Formation energy, Young's modulus, bulk modulus and mean nearest-neighbour distance of crystals that contain indium

Ran 13 crystals that contain indium in UPET with PET-OMat-S+D3(BJ). The table lists the resulting formation energy, Young's modulus, bulk modulus and mean nearest-neighbour distance.

```
crystal        structure  formation energy (eV/atom)  Young's modulus (GPa)  bulk modulus (GPa)  mean nearest-neighbour distance (Å)
Al3GaIn2Sb6           C2                     -0.0444                     62               47.49                               2.6881
InBi2SbTe6            Pm                     -0.2064                     43               39.82                               3.0306
InSb3Te3Se3           Pm                     -0.2413                     49               40.01                               2.8668
Al4GaIn3As2P6         Pm                     -0.3474                     96               73.48                               2.4183
AlInTeSe              Pm                     -0.4210                     38               27.13                               2.5663
In4Se3S            P-6m2                     -0.5131                     37               27.68                               2.6315
In4Se3S               Cm                     -0.5163                     40               27.64                               2.6169
Ga2In4Se3S3           Cm                     -0.5188                     37               26.77                               2.5536
Ga3InSe4              Cm                     -0.5259                     44               30.47                               2.4954
GaIn3SeS3             Pm                     -0.5830                     42               29.92                               2.4873
ZnAlInSe4            I-4                     -0.6835                     56               39.39                               2.4503
ScInN2               R3m                     -0.8937                    124              133.01                               2.1134
Y2Sc2InN5           C2/m                     -1.5664                    280              172.76                               2.2897
```

For bulk modulus, Y2Sc2InN5 is at the top with 172.76 GPa and Ga2In4Se3S3 at the bottom with 26.77 GPa. Trend: higher bulk modulus, higher Young's modulus. It holds for most rows, not all. In4Se3S (P-6m2) and AlInTeSe go against this. Bulk modulus: 27.68 GPa for In4Se3S (P-6m2), 27.13 GPa for AlInTeSe. Young's modulus: 37 GPa for In4Se3S (P-6m2), 38 GPa for AlInTeSe. So In4Se3S (P-6m2) has the higher bulk modulus but the lower Young's modulus. Mean bulk modulus for the 8 crystals that contain selenium: 31.13 GPa. For the rest: 93.31 GPa.